**Calculated net spin moment per atom and formation energy of crystals that contain germanium**

The table covers 17 crystals that contain germanium. Their net spin moment per atom and formation energy were obtained from calculations with PBE in VASP 6.6.1.

```
crystal             net moment per atom (μB)  formation energy (eV/atom)
CoGeSb (Pbca)                           0.00                      −0.090
Y3Ni4Ge4 (Immm)                         0.00                      −0.738
GaNi2Ge4 (P4/mbm)                       0.00                       0.086
Ca2MnGe3 (Pnnm)                         0.00                      −0.418
Ca2CoNi2Ge2 (Pmma)                      0.00                      −0.441
Ti3Co3SiGe2 (P-6)                       0.06                      −0.655
Ru4GePb (P-6)                           0.09                       0.468
Cr4Al13Ge4 (F-43m)                      0.09                      −0.105
Mn4CoGeC2 (Fmm2)                        0.12                       0.115
Co2Pd2SiGe (Pm)                         0.19                      −0.372
Ca7Fe4Ge13 (P4/m)                       0.21                      −0.413
Co3NiSiGe (Pm)                          0.28                      −0.320
Fe4Si3Ge (R3)                           0.47                      −0.379
Cs2Mn3GeP4 (C222)                       0.54                      −0.367
V3Ni2Ge (Fd-3m)                         0.60                      −0.139
Fe5SiGe2 (Pbam)                         0.64                      −0.116
GdFe2Ge2 (I4/mmm)                       1.63                      −0.455
```

Of the entries, 4 contain iron. Their mean net spin moment per atom is 0.74 μB, compared with 0.15 μB for the remainder. The net spin moment per atom does not follow the formation energy in any clear way.